This entry records longitudinal speed of sound, bulk modulus, estimated Vickers hardness and Debye temperature for 20 crystals that contain gallium. None of the values are measured: each comes from a PET-MAD-S 1.6 calculation in UPET.

| crystal | longitudinal speed of sound (km/s) | bulk modulus (GPa) | estimated Vickers hardness (GPa) | elastic Debye temperature (K) |
|---|---|---|---|---|
| Al2GaIn5Sb8 (Imm2) | 3.7 | 44.77 | 3.33 | 211.7 |
| AlGa3InSb5 (R3m) | 3.9 | 46.76 | 3.88 | 234.6 |
| Ga2InSb2As (Imm2) | 4.0 | 50.46 | 4.30 | 245.5 |
| Ga2InSb2As (Cm) | 4.0 | 49.79 | 4.32 | 245.9 |
| GaIn2As2P (Cm) | 4.5 | 60.91 | 4.84 | 279.4 |
| Ga2In2SbP3 (Pm) | 4.6 | 61.33 | 4.88 | 292.5 |
| Ga2In4As3P3 (Cm) | 4.6 | 62.92 | 5.03 | 290.8 |
| Al5Ga2InSb2As6 (Pm) | 4.9 | 60.90 | 5.22 | 314.1 |
| AlGaInAs3 (Cm) | 4.7 | 62.72 | 5.24 | 303.0 |
| Al2Ga2SbAs3 (Pmm2) | 4.9 | 62.58 | 5.55 | 322.5 |
| Ga4Sb2AsP (Pm) | 4.6 | 58.24 | 5.70 | 303.3 |
| Al2Ga2SbAsP2 (Pm) | 5.4 | 66.99 | 5.83 | 358.2 |
| Al2GaAs2P (P1) | 5.7 | 70.05 | 6.34 | 390.8 |
| Al2Ga4As3P3 (P1) | 5.6 | 71.76 | 6.60 | 384.1 |
| Ga5InP6 (P3m1) | 5.6 | 75.36 | 6.84 | 390.2 |
| Al2Ga4AsP5 (Pmm2) | 6.1 | 76.21 | 7.11 | 425.7 |
| Al3GaP4 (Pm) | 7.2 | 81.26 | 7.31 | 504.2 |
| GaP (zinc blende) | 5.9 | 78.10 | 7.51 | 420.0 |
| Ga5P4N (Imm2) | 6.2 | 91.32 | 8.78 | 453.9 |
| AlGa2AsN2 (C222_1) | 6.7 | 132.76 | 11.47 | 520.4 |

By and large, the estimated Vickers hardness rises with the Debye temperature. Crystals whose Debye temperature is higher tend to have an estimated Vickers hardness that is higher. Compare Ga2In2SbP3 and Ga2In4As3P3. Although Ga2In2SbP3 has the higher Debye temperature (292.5 K, with 290.8 K for Ga2In4As3P3), its estimated Vickers hardness is lower, at 4.88 GPa against 5.03 GPa. Estimated Vickers hardness runs from 3.33 GPa for Al2GaIn5Sb8 up to 11.47 GPa for AlGa2AsN2.